We ran MACE-MPA-0 calculations in MACE on 8 crystals that contain barium, and what you see in the table are the resulting density, volume per atom and formation energy.

```
crystal               density (g/cm³)  volume per atom (Å³)  formation energy (eV/atom)
Ba2LuTaO6 (P4/mmm)                7.9                15.199                      -3.271
BaFe2BiP (I4mm)                   7.6                21.327                      -0.363
KBaHfNbO6 (F-43m)                 6.4                14.143                      -3.075
BaNaCeBiO6 (F-43m)                6.1                16.370                      -2.299
Ba4Zr5SnO15 (Cmmm)                5.9                15.283                      -3.188
Ba2Ca2HfTi3O12 (P-4)              5.6                12.775                      -3.282
BaLi2GeSe4 (I-42m)                4.3                26.320                      -1.153
BaNa2SnO4 (P-6m2)                 4.2                18.157                      -1.779
```

So formation energy and volume per atom tend to rise together, and a higher formation energy generally means a larger volume per atom. Against the trend, BaFe2BiP has a higher formation energy than BaLi2GeSe4, -0.363 eV/atom against -1.153 eV/atom, and a volume per atom that is smaller, 21.327 Å³ against 26.320 Å³. For volume per atom, the two ends are BaLi2GeSe4 at 26.320 Å³ and Ba2Ca2HfTi3O12 at 12.775 Å³.